**Results for crystals that contain sulfur: volume per atom and band gap**

Calculations with r2SCAN+SOC in the unnamed plane-wave code gave the volume per atom and band gap of 19 crystals that contain sulfur. These values are collected in the table. The column of mean atomic mass is not output of the calculations. It is taken from the formula.

```
crystal              mean atomic mass (u)  volume per atom (Å³)  band gap (eV)
TiSF2 (P4/mmm)                         29                  17.5          0.293
LiAuS (P6_3/mmc)                       79                  18.1          0.000
Cu3AsS4 (P-43m)                        49                  18.2          0.000
GaCuS2 (I-42d)                         49                  18.6          1.244
LiGaS2 (I-42d)                         35                  20.0          3.620
CdS (rock salt)                        72                  20.3          0.745
Zr2S (CdI2 type)                       72                  20.3          0.000
HfSF2 (P4/mmm)                         62                  20.6          1.808
ZnCu2PbSe2S2 (Fmm2)                    78                  22.2          0.000
ZnAu2SiSe2S2 (C2)                      89                  22.3          0.906
ZnAg2SiSe2S2 (C2)                      66                  22.3          1.231
CdPbS2 (P4/mmm)                        96                  23.4          0.000
Lu3Sb2S (P-3m1)                       133                  24.9          0.000
Zn6Te3Se2S (P31m)                      80                  25.1          0.663
PbS (rock salt)                       120                  26.5          0.174
Ca3SiS (P3m1)                          36                  28.5          1.077
In2TeS2 (Cc)                           84                  30.3          1.441
CdHgTeS (P3m1)                        118                  30.3          0.000
HgPbS2 (P-4m2)                        118                  30.4          0.682
```

The volume per atom ranges from 17.5 Å³ for TiSF2 to 30.4 Å³ for HgPbS2. Crystals with a larger volume per atom mostly have a higher mean atomic mass as well. Ca3SiS and LiAuS break the tendency. With 28.5 Å³, the volume per atom of Ca3SiS is larger than the 18.1 Å³ of LiAuS. Its mean atomic mass, 36 u, is lower than the 79 u of LiAuS. Lu3Sb2S and Zn6Te3Se2S have nearly the same volume per atom, 24.9 Å³ and 25.1 Å³. Their mean atomic mass differs clearly, 133 u against 80 u. The crystals that contain tellurium number 3. They have a mean volume per atom of 28.6 Å³. For the rest it is 22.1 Å³.